# Elastic constant C13 and volume per atom across crystals that contain calcium

This brief covers 10 crystals that contain calcium. For each, it gives elastic constant C13 and volume per atom. The values come from PBEsol calculations run in the unnamed plane-wave code.

```
crystal,structure,C13 (GPa),volume per atom (Å³)
Ca4Sb2O,I4/mmm,28.4,24.80
SrCaSb,I4/mmm,15.6,33.33
CaPdBN,P4/nmm,83.4,13.19
CaCdSnH2,P3m1,26.0,17.23
CaGe3Se2S2,P4/mmm,13.7,21.39
CaRu4Sn6,I-42m,90.2,20.88
SrCaCu2P2,P-3m1,43.9,18.92
CaSnO2,P4mm,18.8,17.49
CaB3C3,R3m,180.8,9.92
CaPt6B2,P6/mmm,104.3,16.07
```

The volume per atom and the elastic constant C13 tend to move in opposite directions. Crystals with a larger volume per atom mostly have a lower elastic constant C13. CaRu4Sn6 and CaCdSnH2 form an exception. CaRu4Sn6 has a larger volume per atom (20.88 Å³ against 17.23 Å³). Its elastic constant C13 is higher all the same (90.2 GPa against 26.0 GPa).

Of the crystals listed, 3 contain boron. On average, their volume per atom is 13.06 Å³. For the others it is 22.01 Å³. The largest volume per atom belongs to SrCaSb, at 33.33 Å³. The smallest belongs to CaB3C3, at 9.92 Å³.